The table below lists bulk modulus and shear modulus for 11 crystals that contain barium, all calculated at the PET-MAD-S 1.6 level with UPET.

| crystal | structure | bulk modulus (GPa) | shear modulus (GPa) |
|---|---|---|---|
| Ba2HfNbO6 | P4/mmm | 168 | 104.3 |
| Ba2Ti2N3F3 | Cm | 79 | 52.2 |
| BaCaGa4P4 | P-3m1 | 62 | 50.4 |
| BaSrSi4 | C222_1 | 56 | 30.7 |
| BaAlSn | P-6m2 | 41 | 27.1 |
| Ba2ZnAsN | P2_1/m | 46 | 25.7 |
| BaW2S6 | C2/m | 54 | 19.2 |
| Ba4CdSnAs4 | Cm | 34 | 18.5 |
| BaSrBi | Imm2 | 24 | 17.6 |
| BaCdBiF | P4/nmm | 35 | 17.0 |
| BaSbH | R3m | 27 | 15.5 |

As a rule, a higher bulk modulus goes along with a higher shear modulus in this table. Against this trend, BaW2S6 has a higher bulk modulus than BaAlSn (54 GPa and 41 GPa), but its shear modulus of 19.2 GPa is lower than the 27.1 GPa of BaAlSn. Ranked by shear modulus, Ba2HfNbO6 stands at the top with 104.3 GPa and BaSbH at the bottom with 15.5 GPa.